**Calculated mean nearest-neighbour distance, density and formation energy for crystals that contain tin**

Here we look at 6 crystals that contain tin. For each one the table gives mean nearest-neighbour distance, density and formation energy, calculated with r2SCAN using VASP 6.6.1.

\begin{tabular}{lrrr}
\hline
crystal & mean nearest-neighbour distance (Å) & density (g/cm³) & formation energy (eV/atom) \\
\hline
AgAu2Sn3 (P-6m2) & 2.8254 & 10.32 & -0.0695 \\
Cd4GeSn3As8 (C2) & 2.5741 & 5.55 & -0.1839 \\
Cu2HgSnSe4 (I-42m) & 2.4736 & 6.40 & -0.3341 \\
Si8Sn5C (R3m) & 2.3953 & 4.17 & 0.4108 \\
LaSn2O6 (I-42m) & 2.0881 & 6.06 & -2.0636 \\
Sc2CdSnO6 (P-6m2) & 2.0486 & 5.21 & -2.4595 \\
\hline
\end{tabular}

Si8Sn5C has the highest formation energy in the table, 0.4108 eV/atom. At the other end, Sc2CdSnO6 has the lowest formation energy, -2.4595 eV/atom. For most crystals here, the mean nearest-neighbour distance and the formation energy change in the same direction. A larger mean nearest-neighbour distance usually comes with a higher formation energy. Cd4GeSn3As8 and Si8Sn5C go against this tendency. Cd4GeSn3As8 has the larger mean nearest-neighbour distance of the two (2.5741 Å and 2.3953 Å), but its formation energy of -0.1839 eV/atom is lower than that of Si8Sn5C, which is 0.4108 eV/atom.